This exercise uses 14 crystals of space group I-4m2. Their band gaps come from calculations with HSE06@PBE in GPAW 26.7.0. Before these calculations, the structures had been relaxed with PBE. Unlike the other values, the mean atomic mass follows directly from the formula.

| crystal | mean atomic mass (u) | band gap (eV) |
|---|---|---|
| Al3As2P | 43.63 | 2.15 |
| Al2GaAs2P | 50.75 | 2.03 |
| Zn2CdS3 | 56.56 | 2.57 |
| AlGa2N3 | 34.74 | 3.53 |
| Al2GaP3 | 36.10 | 2.32 |
| CsAlH4 | 27.32 | 5.59 |
| Zn2HgTe2Se | 110.92 | 0.83 |
| ZrHfSe4 | 97.60 | 0.93 |
| Zn3Te2S | 80.57 | 1.77 |
| Mg2CdO3 | 34.84 | 2.87 |
| Ga3As2P | 65.00 | 1.33 |
| HfSiO4 | 45.10 | 5.78 |
| AlGa2P3 | 43.23 | 2.33 |
| ZrSiO4 | 30.55 | 5.20 |

As a rule, the mean atomic mass is lower in the crystals whose band gap is larger. The rule is not strict. HfSiO4 has a larger band gap than Mg2CdO3 (5.78 eV against 2.87 eV). Yet its mean atomic mass is higher: 45.10 u against 34.84 u.